The following 15 crystals that contain oxygen were calculated with PBE. The program was GPAW 26.7.0. The table shows their minimum direct gap and volume per atom.

```
crystal,structure,minimum direct gap (eV),volume per atom (Å³)
Bi4PIO4,C2/m,0.4,20.57
YAlO3,Pnma,5.8,10.46
MgZnO2,P-4m2,1.9,12.26
NbAlO4,C2/m,3.9,12.03
Ba3V2CdO9,P-3m1,1.4,13.84
Zr3HfO8,P-4m2,4.1,11.41
GeC2O6,C222,3.9,10.78
Ti2CdGeO6,R3,1.8,12.52
HfTiO4,P-4m2,2.4,10.76
SrSnB2O6,R-3,4.2,12.29
NaAuO2,C2/m,1.4,14.30
YAlO3,R3m,4.1,10.48
LaScTa2O8,I-4,3.9,12.76
HfTiO4,I-4m2,2.5,13.05
Ba2TiSnO6,P4mm,2.8,13.99
```

At the top of the range lies YAlO3 (Pnma), with a minimum direct gap of 5.8 eV. At the bottom lies Bi4PIO4, with 0.4 eV. An inverse trend is visible. Crystals with a larger minimum direct gap mostly show a smaller volume per atom. Compare SrSnB2O6 and HfTiO4 (P-4m2). The minimum direct gap of SrSnB2O6 is larger, at 4.2 eV against 2.4 eV. Yet its volume per atom is larger: 12.29 Å³ against 10.76 Å³. Ba2TiSnO6 and Ti2CdGeO6 also run against the tendency. With 2.8 eV, the minimum direct gap of Ba2TiSnO6 is larger than the 1.8 eV of Ti2CdGeO6. The volume per atom of Ba2TiSnO6, at 13.99 Å³, is larger than that of Ti2CdGeO6, at 12.52 Å³. Of the crystals listed, 3 contain aluminium. Their mean minimum direct gap is 4.6 eV. The mean for the remainder is 2.6 eV.